The table below gives the band gaps of 15 crystals of space group R-3m, which I calculated with LDA in Quantum ESPRESSO. Structural relaxation was done separately, with r2SCAN, before these runs. The mean atomic mass is not a calculated result but follows directly from the formula.

| crystal | band gap (eV) | mean atomic mass (u) |
|---|---|---|
| CsPt2Te3 | 0.62 | 150.98 |
| GeSb2Se4 | 0.00 | 90.29 |
| TaAgN2 | 0.72 | 79.21 |
| TaNbC2 | 0.00 | 74.47 |
| HfNbC2 | 0.00 | 73.85 |
| CsBiF4 | 4.56 | 69.65 |
| InCu2N | 0.00 | 63.98 |
| RbBiF4 | 4.60 | 61.74 |
| KBiF4 | 4.61 | 54.01 |
| Zr3Nb2N5 | 0.00 | 52.95 |
| YSc2InN4 | 0.64 | 43.71 |
| Ca2BrN | 2.32 | 43.52 |
| Ti2N | 0.00 | 36.58 |
| Al | 0.00 | 26.98 |
| B | 1.51 | 10.81 |

For these crystals, mean atomic mass and band gap appear unrelated. Down the group, the band gap drops steadily: KBiF4 4.61 eV, RbBiF4 4.60 eV, CsBiF4 4.56 eV.